Computed defect formation energy, maximum shift of a host atom and outward shift of the neighbours for a set of silicon vacancies

Listed below are 7 silicon vacancies with their defect formation energy, maximum shift of a host atom and outward shift of the neighbours. All values were computed with MACE-MPA-0 using MACE.

| crystal | crystal structure | defect | defect formation energy (eV) | max. shift of a host atom (Å) | mean outward shift of neighbours (Å) |
|---|---|---|---|---|---|
| SiGe6Sn | P3m1 | Si vacancy, cell of 31 atoms | 0.420 | 1.99 | -0.5 |
| Si2Ge | Cm | Si vacancy (site 6 of 8), cell of 23 atoms | 2.241 | 0.36 | -0.3 |
| Si7Sn | Pmm2 | Si vacancy (site 3 of 5), cell of 31 atoms | 2.608 | 0.22 | -0.2 |
| Si11Ge | Pmm2 | Si vacancy (site 3 of 7), cell of 23 atoms | 2.690 | 0.29 | -0.2 |
| Si2GeN4 | Imma | Si vacancy (4-fold site), cell of 55 atoms | 6.403 | 0.23 | 0.2 |
| Ge2SiN4 | R3m | Si vacancy (6-fold site), cell of 27 atoms | 8.894 | 0.23 | 0.2 |
| SiGeO4 | P-42_1m | Si vacancy, cell of 23 atoms | 13.560 | 0.15 | 0.1 |

The highest defect formation energy in the table belongs to the Si vacancy in SiGeO4 (13.560 eV), the lowest to the Si vacancy in SiGe6Sn (0.420 eV). Where the outward shift of the neighbours is larger, the defect formation energy is mostly higher too. The trend does not hold for the Si vacancy in Si2GeN4 against the Si vacancy in SiGeO4. Although the Si vacancy in Si2GeN4 has a larger outward shift of the neighbours, 0.2 Å compared with 0.1 Å, its defect formation energy of 6.403 eV is lower than the 13.560 eV of the Si vacancy in SiGeO4. The defects are neutral. Their energies refer to atoms exchanged with the pure elements.